### Point defects in crystals that contain nitrogen: outward shift of the neighbours and defect formation energy

Each row holds one of 15 point defects in crystals that contain nitrogen, together with its outward shift of the neighbours and defect formation energy. The values come from PET-OMat-S calculations run in UPET 0.3.1.

| crystal | crystal structure | defect | mean outward shift of neighbours (Å) | defect formation energy (eV) |
|---|---|---|---|---|
| Al3InN4 | Pm | Al-on-In antisite, cell of 32 atoms | -0.205 | -3.40 |
| Al5GaN6 | P3m1 | Al-on-Ga antisite, cell of 48 atoms | -0.051 | -1.92 |
| Zr3TiN4 | Pm-3m | Ti-on-Zr antisite, cell of 32 atoms | -0.044 | 0.29 |
| Al2Ga2SbN3 | Pm | Sb-on-Ga antisite (next to 1 N), cell of 32 atoms | -0.087 | 0.77 |
| AlIn5N6 | P3m1 | N vacancy (site 6 of 6), cell of 35 atoms | 0.160 | 1.74 |
| AlGaInN3 | Cm | N vacancy (next to 1 Al, 1 Ga and 2 In), cell of 35 atoms | -0.019 | 1.78 |
| Ti2CN | R-3m | C-on-N antisite, cell of 28 atoms | -0.007 | 1.80 |
| Sc5GaN6 | Amm2 | N vacancy (site 5 of 6), cell of 23 atoms | 0.055 | 2.42 |
| ScAlN2 | C2/m | N vacancy, +1% biaxial strain in the (11-20) plane, cell of 35 atoms | 0.053 | 3.96 |
| Si2GeN4 | P2_1/m | N vacancy (site 4 of 4), cell of 27 atoms | -0.043 | 4.02 |
| YSc2InN4 | P2/m | In-on-Y antisite, cell of 32 atoms | -0.009 | 4.03 |
| Al5InN6 | R3 | N vacancy (site 4 of 4), cell of 23 atoms | 0.020 | 4.80 |
| GaInN2 | P3m1 | In vacancy (site 1 of 3), cell of 35 atoms | 0.111 | 5.56 |
| SiGe2Sn3N8 | Imm2 | Sn vacancy (4-fold site), cell of 27 atoms | 0.191 | 7.11 |
| Al2GaN3 | R3 | Al vacancy (site 1 of 2), cell of 47 atoms | 0.193 | 9.32 |

Of all entries, the Al vacancy in Al2GaN3 has the largest outward shift of the neighbours (0.193 Å) and the Al-on-In antisite in Al3InN4 the smallest (-0.205 Å). Across the table, a higher defect formation energy is mostly found in crystals whose outward shift of the neighbours is larger. Against this tendency, the N vacancy in AlIn5N6 has a larger outward shift of the neighbours than the In-on-Y antisite in YSc2InN4 (0.160 Å against -0.009 Å) but a lower defect formation energy (1.74 eV against 4.03 eV).

All defects are taken as neutral. Their energies refer to exchange of atoms with the pure elements.